Calculated density, formation energy and minimum direct gap of crystals that contain tin

This entry collects density, formation energy and minimum direct gap for 12 crystals that contain tin. The values come from PW91 calculations carried out in GPAW 26.7.0.

```
crystal,density (g/cm³),formation energy (eV/atom),minimum direct gap (eV)
HfSnO4 (Cmmm),7.893,-2.5888,2.21
HfTiSn2O6 (Amm2),6.677,-2.4012,2.10
SnSiO4 (I-4),3.161,-2.0480,3.47
SnSiO4 (Cmmm),5.731,-2.0071,1.93
SnSiO4 (F-43m),2.561,-1.9769,2.85
K4SnS4 (P-43m),2.367,-0.9871,1.90
K4SnTe4 (P-43m),3.384,-0.7862,0.87
HfSnTe2Se2 (C2),5.207,-0.4576,0.45
ZnSn2SeS2 (P3m1),3.937,-0.4416,1.70
MgSnN2 (I-42d),4.988,-0.3590,1.01
Tl2SnAs2S6 (P-3),4.902,-0.3186,1.15
Si3Sn (P-4m2),3.533,0.1248,0.51
```

In terms of formation energy, Si3Sn comes top with 0.1248 eV/atom and HfSnO4 bottom with −2.5888 eV/atom. On the whole, the formation energy tends to be lower where the minimum direct gap is larger. Compare Tl2SnAs2S6 and HfSnTe2Se2: the minimum direct gap is larger for Tl2SnAs2S6 (1.15 eV as opposed to 0.45 eV), yet the formation energy of Tl2SnAs2S6 is higher, at −0.3186 eV/atom against −0.4576 eV/atom. Among the 5 crystals that contain oxygen, the formation energy averages −2.2044 eV/atom. Among the remaining crystals it averages −0.4608 eV/atom.